The table lists the band gap, ionisation energy and energy above the bulk of 7 single layers. All values were calculated with LDA in VASP.

```
crystal  band gap (eV)  ionisation energy (eV)  energy above the bulk (J/m²)
LiHO               3.9                     5.2                          0.34
Bi2Te2S            0.9                     5.6                          0.27
BP                 0.8                     5.3                          0.18
BAs                0.7                     5.1                          0.17
BN                 4.6                     6.1                          0.16
CuI                2.1                     4.8                          0.15
GaS                2.5                     6.4                          0.14
```

The energy above the bulk and the ionisation energy do not appear to be related in any clear way in these data. LiHO shows the highest energy above the bulk in the table, with 0.34 J/m². GaS lies at the other end, with 0.14 J/m².